Calculations with r2SCANh in VASP gave volumes per atom for 14 crystals of two elements, as tabulated below. The mean atomic mass column is derived from the formula and was not calculated.

\begin{tabular}{lrr}
\hline
crystal & mean atomic mass (u) & volume per atom (Å³) \\
\hline
RbCl (rock salt) & 60.5 & 36.1 \\
TlB (zinc blende) & 107.6 & 20.2 \\
CaSe (zinc blende) & 59.5 & 35.3 \\
SiC (wurtzite) & 20.0 & 10.3 \\
MnO (rock salt) & 35.5 & 11.0 \\
PbTe (rock salt) & 167.4 & 34.7 \\
KBr (rock salt) & 59.5 & 35.9 \\
KCl (rock salt) & 37.3 & 31.1 \\
NaCl (rock salt) & 29.2 & 21.8 \\
GaSb (zinc blende) & 95.7 & 28.6 \\
PtB (rock salt) & 102.9 & 11.4 \\
AgBr (rock salt) & 93.9 & 24.2 \\
CdSe (zinc blende) & 95.7 & 28.9 \\
WSe2 (P6\_3/mmc) & 113.9 & 20.7 \\
\hline
\end{tabular}

Of all entries, RbCl shows the largest volume per atom and SiC the smallest: 36.1 Å³ against 10.3 Å³. In this table, mean atomic mass and volume per atom show no clear relation.